Formation energy and density of states near the Fermi level of crystals that contain mercury

All values below are calculated results, not measurements: formation energy and density of states near the Fermi level of 12 crystals that contain mercury, obtained with PBEsol using VASP.

<table>
<tr><th>crystal</th><th>structure</th><th>formation energy (eV/atom)</th><th>DOS within 0.2 eV of the Fermi level (states/eV per atom)</th></tr>
<tr><td>Sr2CdHg4Sn</td><td>R-3m</td><td>−0.4617</td><td>0.49</td></tr>
<tr><td>ZnHg2N2</td><td>I4/mmm</td><td>0.8467</td><td>0.25</td></tr>
<tr><td>YHg</td><td>R-3m</td><td>−0.4450</td><td>0.87</td></tr>
<tr><td>Hg3As2</td><td>Pn-3m</td><td>0.3088</td><td>0.47</td></tr>
<tr><td>AgHgBr2</td><td>R3m</td><td>−0.2343</td><td>0.65</td></tr>
<tr><td>Cu2HgPbSeS3</td><td>Cm</td><td>−0.2173</td><td>0.28</td></tr>
<tr><td>CuAgHg</td><td>Imma</td><td>0.1292</td><td>0.30</td></tr>
<tr><td>HgSiSb2</td><td>P4/mmm</td><td>0.2430</td><td>0.42</td></tr>
<tr><td>InHgO2</td><td>P6_3/mmc</td><td>−1.0180</td><td>0.39</td></tr>
<tr><td>CdHg2SnS4</td><td>Pmmm</td><td>−0.2945</td><td>0.18</td></tr>
<tr><td>Mg2ZnHgO4</td><td>P4/mmm</td><td>−1.6260</td><td>0.10</td></tr>
<tr><td>Sr2TlCdHg4</td><td>R-3m</td><td>−0.4304</td><td>0.44</td></tr>
</table>

There is no discernible trend of formation energy with density of states near the Fermi level among these entries. The highest density of states near the Fermi level in the table belongs to YHg (0.87 states/eV per atom), the lowest to Mg2ZnHgO4 (0.10 states/eV per atom).

Caveat: the calculations say nothing about synthesis. Some of these crystals exist only on paper.